# Computed band gap and effective electron mass across crystals that contain silicon

Here we collect 7 crystals that contain silicon and their band gap and effective electron mass. Every value was calculated with PBEsol, using Quantum ESPRESSO 7.5.

```
crystal	structure	band gap (eV)	electron mass (mₑ)
HfSiO4	I-4m2	4.066	1.582
Ti2Ni2SiGe	R3m	0.719	0.883
ZrHf2Si2GeN8	C2	1.680	0.621
Ti2Pt2SiGe	R3m	0.894	0.538
ZrHfSiN4	I2_12_12_1	1.368	0.535
HfSi5C6	P3m1	1.086	0.475
SrSiN2	Cmce	2.583	0.418
```

For these crystals, knowing the effective electron mass tells you little about the band gap. Keep in mind that PBEsol tends to give band gaps smaller than the measured values.